## Computed isotopically pure lattice thermal conductivity at 300 K, electronic permittivity and static permittivity across crystals of three elements

For 10 crystals of three elements, we calculated the isotopically pure lattice thermal conductivity at 300 K, electronic permittivity and static permittivity with PBEsol as implemented in the unnamed plane-wave code.

```
crystal   structure  lattice thermal conductivity at 300 K, single isotopes (W/(m K))  electronic relative permittivity  static relative permittivity
Ga5AsP4        Imm2                                                                44                             11.16                         13.16
Al5As3P2        R3m                                                                42                              9.00                         11.12
ZnBeTe2      Pmc2_1                                                                19                              8.15                          9.86
AlGa4N5         R3m                                                               135                              5.67                         10.05
ScAl5N6        P3m1                                                                99                              5.09                          9.81
Al4GaN5         I-4                                                                98                              4.86                          8.88
YTaO4          C2/c                                                                 6                              4.70                         19.31
LaScO3        P-6m2                                                                10                              4.01                         16.90
HfSiO4     I4_1/amd                                                                20                              4.00                         12.00
MgSiO3          R3c                                                                20                              3.40                         13.43
```

AlGa4N5 shows the highest isotopically pure lattice thermal conductivity at 300 K, 135 W/(m K). At the other end, YTaO4 has the lowest isotopically pure lattice thermal conductivity at 300 K, 6 W/(m K). The isotopically pure lattice thermal conductivity at 300 K mostly decreases as the static permittivity increases, so a higher static permittivity usually means a lower isotopically pure lattice thermal conductivity at 300 K. A departure from this pattern appears for Ga5AsP4 and ZnBeTe2. The static permittivity is higher for Ga5AsP4 (13.16) than for ZnBeTe2 (9.86), yet the isotopically pure lattice thermal conductivity at 300 K is higher for Ga5AsP4 (44 W/(m K)) than for ZnBeTe2 (19 W/(m K)). The 3 crystals that contain nitrogen have a mean isotopically pure lattice thermal conductivity at 300 K of 111 W/(m K), compared with 23 W/(m K) for the others.